Results for crystals of space group C2/m: maximum atomic spin moment and band gap

We ran r2SCAN calculations in GPAW 26.7.0 for 11 crystals of space group C2/m, and the table shows the resulting maximum atomic spin moment and band gap. Structure relaxation was done in an earlier step, using PBEsol.

| crystal | max. spin moment of an atom (μB) | band gap (eV) |
|---|---|---|
| CrAu4 | 3.51 | 0.0 |
| Al2FeB6 | 2.50 | 0.0 |
| MnAu4 | 4.11 | 0.0 |
| Mn3Co3S2O4 | 3.43 | 0.0 |
| Au4Mo | 2.17 | 0.0 |
| CsCrBr3 | 3.49 | 0.4 |
| CsCrCl3 | 3.47 | 0.8 |
| CrAgO2 | 2.67 | 1.5 |
| Mn3Hg2O8 | 2.87 | 1.5 |
| Ta2MnSnO8 | 4.42 | 1.6 |
| Mn3Zn2O8 | 2.86 | 1.8 |

The maximum atomic spin moment does not follow the band gap in any obvious pattern within this set. The maximum atomic spin moment spans from 2.17 μB for Au4Mo up to 4.42 μB for Ta2MnSnO8.